Table of product of resistivity and mean free path, elastic constant C12 and Drude plasma energy for crystals of the Cu3Au type

The table lists the product of resistivity and mean free path, elastic constant C12 and Drude plasma energy of 14 crystals of the Cu3Au type, all calculated with r2SCAN in the unnamed code.

| crystal | resistivity × mean free path (×10⁻¹⁶ Ω m²) | C12 (GPa) | Drude plasma energy (eV) |
|---|---|---|---|
| TiZn3 | 9.10 | 100.96 | 5.1 |
| YPt3 | 10.96 | 146.32 | 5.0 |
| ZrIr3 | 8.38 | 214.86 | 6.3 |
| ZrAl3 | 9.74 | 68.58 | 6.8 |
| TaRh3 | 10.00 | 206.62 | 5.7 |
| LaIn3 | 11.90 | 35.83 | 6.0 |
| NiW3 | 6.91 | 268.55 | 6.8 |
| InAg3 | 9.16 | 84.50 | 8.6 |
| YIn3 | 10.98 | 41.55 | 6.6 |
| Al3Rh | 13.37 | 116.30 | 5.5 |
| Au3Pd | 9.89 | 153.80 | 7.3 |
| ScIn3 | 10.69 | 44.86 | 6.3 |
| InPt3 | 9.63 | 186.05 | 5.0 |
| AgMo3 | 7.81 | 208.36 | 6.8 |

Of all entries, NiW3 shows the highest elastic constant C12 and LaIn3 the lowest elastic constant C12. The product of resistivity and mean free path and the elastic constant C12 tend to move in opposite directions: a larger product of resistivity and mean free path usually comes with a lower elastic constant C12. TaRh3 and TiZn3 go against the tendency. With 10.00 ×10⁻¹⁶ Ω m² against 9.10 ×10⁻¹⁶ Ω m², the product of resistivity and mean free path of TaRh3 is larger, while its elastic constant C12, 206.62 GPa, is higher than that of TiZn3, 100.96 GPa. YPt3 and ZrAl3 also break the trend. The product of resistivity and mean free path of YPt3 is larger (10.96 ×10⁻¹⁶ Ω m² vs. 9.74 ×10⁻¹⁶ Ω m²), but its elastic constant C12 is higher (146.32 GPa vs. 68.58 GPa). The product of resistivity and mean free path hardly separates ZrAl3 from InPt3 (9.74 ×10⁻¹⁶ Ω m² against 9.63 ×10⁻¹⁶ Ω m²). Their elastic constants C12, 68.58 GPa and 186.05 GPa, differ clearly.